**Results for crystals of space group Immm, minimum direct gaps**

Below are 6 crystals of space group Immm with their minimum direct gaps. The values were calculated with HSEsol, using the unnamed code. The geometries come from a prior relaxation with r2SCAN. For completeness: the mean atomic mass is derived from the formula alone.

```
crystal,minimum direct gap (eV),mean atomic mass (u)
Sc3In2N5,2.1,43.45
Li2PdO2,3.6,30.46
Li2NiO2,4.0,20.91
Pb3Se2S,0.7,135.27
LiC,4.7,9.48
Sc4AlN5,1.8,27.68
```

The minimum direct gap is largest for LiC (4.7 eV) and smallest for Pb3Se2S (0.7 eV). The mean atomic mass and the minimum direct gap mostly run opposite: where the mean atomic mass is higher, the minimum direct gap tends to be smaller. An exception is Sc3In2N5: its mean atomic mass is higher than that of Sc4AlN5 (43.45 u against 27.68 u), yet its minimum direct gap is larger (2.1 eV against 1.8 eV). The mean minimum direct gap is 4.1 eV for the 3 crystals that contain lithium and 1.5 eV for the remainder.